# Crystals of space group I-4m2: minimum direct gaps

In the following table I have gathered the minimum direct gaps of 12 crystals of space group I-4m2, which were obtained from r2SCAN+D3(BJ) calculations carried out in GPAW. The crystal structures used here had already been relaxed with PBEsol before these calculations were carried out. It should be said that the mean atomic mass does not come from the calculations but simply from the formula of each crystal.

```
crystal     mean atomic mass (u)  minimum direct gap (eV)
Mg3SeS2                     36.0                      3.7
Ga3AsP2                     57.7                      1.8
Al2GaAs3                    58.1                      1.7
Ga2InP3                     57.9                      1.7
Al3SbAs2                    58.8                      1.6
ZnCd2SeS2                   72.2                      1.6
Ga3As2P                     65.0                      1.5
AlIn2AsP2                   65.6                      1.4
Al2InSb3                    89.0                      1.3
Ga3SbP2                     65.5                      0.9
AlGa2Sb3                    88.6                      0.8
AlGa2SbAs2                  73.0                      0.8
```

In most cases, the crystals with a higher mean atomic mass are the ones whose minimum direct gap is smaller, so the two properties tend to change in opposite directions. ZnCd2SeS2 does not follow this trend, however: its mean atomic mass is higher than that of Ga3SbP2 (72.2 u against 65.5 u), yet its minimum direct gap, 1.6 eV, is larger than the 0.9 eV of Ga3SbP2.

This is not the only exception, as the values for Al2InSb3 and AlGa2SbAs2 show too: at 89.0 u, the mean atomic mass of Al2InSb3 is higher than the 73.0 u of AlGa2SbAs2, but the minimum direct gap of Al2InSb3, 1.3 eV, is larger than the 0.8 eV of AlGa2SbAs2. Among the 5 crystals that contain antimony, the minimum direct gap averages 1.1 eV, whereas the other crystals average 1.9 eV.